**Crystals of space group P-4m2 that contain oxygen: formation energy and mean nearest-neighbour distance**

We calculated the formation energy and mean nearest-neighbour distance of 6 crystals of space group P-4m2 that contain oxygen with LDA, using GPAW 26.7.0, and collected the results in the table below. The mean atomic mass is not a calculated result. It follows from the formula.

| crystal | formation energy (eV/atom) | mean nearest-neighbour distance (Å) | mean atomic mass (u) |
|---|---|---|---|
| ScTaO4 | -3.4755 | 1.99 | 48 |
| YTaO4 | -3.4796 | 2.08 | 56 |
| LuNbO4 | -3.3627 | 2.04 | 55 |
| LaTaO4 | -3.2823 | 2.14 | 64 |
| ZrGeO4 | -2.7094 | 1.93 | 38 |
| Ba2Sr4SnPbO2 | -1.6224 | 2.78 | 98 |

Here the mean nearest-neighbour distance and the mean atomic mass put the crystals in the same order, entry for entry. By mean nearest-neighbour distance, Ba2Sr4SnPbO2 comes out on top with 2.78 Å and ZrGeO4 at the bottom with 1.93 Å. Along ScTaO4 1.99 Å, YTaO4 2.08 Å, LaTaO4 2.14 Å, where only one element changes down its group, the mean nearest-neighbour distance climbs step by step.